Here are surface energy, ionisation energy and mean nearest-neighbour distance for 11 films with (11-20) faces. All values come from PBEsol calculations run in Quantum ESPRESSO.

```
crystal,crystal structure,film,surface energy (J/m²),ionisation energy (eV),mean nearest-neighbour distance (Å)
LaGaO3(11-20),R-3c,5.5 Å,0.983,6.0,2.001
Ca2SbCl(11-20),P3m1,6.9 Å,0.543,3.9,2.794
Hg5Te3Se2(11-20),R3m,6.8 Å,0.187,5.0,2.683
ScInN2(11-20),R-3m,8.1 Å,2.267,4.0,2.177
BiP(11-20),R3m,12.2 Å,0.550,4.5,2.684
Pb2SeS(11-20),P3m1,10.4 Å,0.433,4.5,2.750
AlInP2(11-20),R3m,8.0 Å,0.777,5.6,2.388
K4NiPt(11-20),R-3m,5.3 Å,0.224,2.0,3.103
LiGaO2(11-20),R-3m,5.8 Å,1.584,6.1,1.912
Al2CO(11-20),P-6m2,5.2 Å,1.416,4.9,1.934
K5Br2Cl3(11-20),R-3m,9.0 Å,0.252,5.7,3.060
```

Mean nearest-neighbour distance and surface energy tend to move in opposite directions here: where the mean nearest-neighbour distance is larger, the surface energy is mostly lower. Ca2SbCl(11-20) and Hg5Te3Se2(11-20) don't fit this. The mean nearest-neighbour distance of Ca2SbCl(11-20) is larger (2.794 Å vs. 2.683 Å), but its surface energy of 0.543 J/m² is higher than the 0.187 J/m² of Hg5Te3Se2(11-20). Of all crystals in the table, K4NiPt(11-20) has the largest mean nearest-neighbour distance (3.103 Å) and LiGaO2(11-20) the smallest mean nearest-neighbour distance (1.912 Å).